**Calculated band gap, ionisation energy and electron affinity of films that contain silicon**

Using HSEsol as implemented in VASP, we computed the band gap, ionisation energy and electron affinity of 11 films that contain silicon. The table below summarizes these values. Before these calculations, the structures had been relaxed with r2SCAN.

| crystal | crystal structure | film | band gap (eV) | ionisation energy (eV) | electron affinity (eV) |
|---|---|---|---|---|---|
| ZnSiN2(11-20) | P3m1 | 6.1 Å | 2.6 | 6.175 | 3.62 |
| Si2Ge2SnC(11-20) | P3m1 | 7.6 Å | 0.4 | 5.015 | 4.57 |
| SiGe(110) | zinc blende | 7.9 Å, H-capped | 1.8 | 4.999 | 3.17 |
| HfSiSe(100) | P4/nmm | 7.2 Å | 0.2 | 4.819 | 4.62 |
| MgSiAs2(110) | I-42d | 8.4 Å | 1.5 | 5.654 | 4.12 |
| Si3Sn(11-20) | P3m1 | 4.0 Å, H-capped | 3.4 | 5.965 | 2.53 |
| Si5Sn(11-20) | P3m1 | 7.9 Å, H-capped | 1.7 | 5.116 | 3.37 |
| Ag2HgSiTe4(100) | I-42m | 6.3 Å | 1.6 | 5.685 | 4.05 |
| HfSi2C3(110) | Cmc2_1 | 14.9 Å | 1.0 | 4.125 | 3.09 |
| CdSiBi2(110) | I-42d | 11.5 Å | 0.5 | 4.596 | 4.10 |
| Si2Ge(11-20) | P3m1 | 7.8 Å, H-capped | 1.8 | 5.067 | 3.25 |

The largest band gap in the table belongs to Si3Sn(11-20) (3.4 eV), and the smallest belongs to HfSiSe(100) (0.2 eV). In general, the electron affinity is smaller where the band gap is larger, although the trend is not strict. Compare ZnSiN2(11-20) with HfSi2C3(110). The band gap is larger for ZnSiN2(11-20) (2.6 eV against 1.0 eV), but the electron affinity of ZnSiN2(11-20) is larger (3.62 eV against 3.09 eV).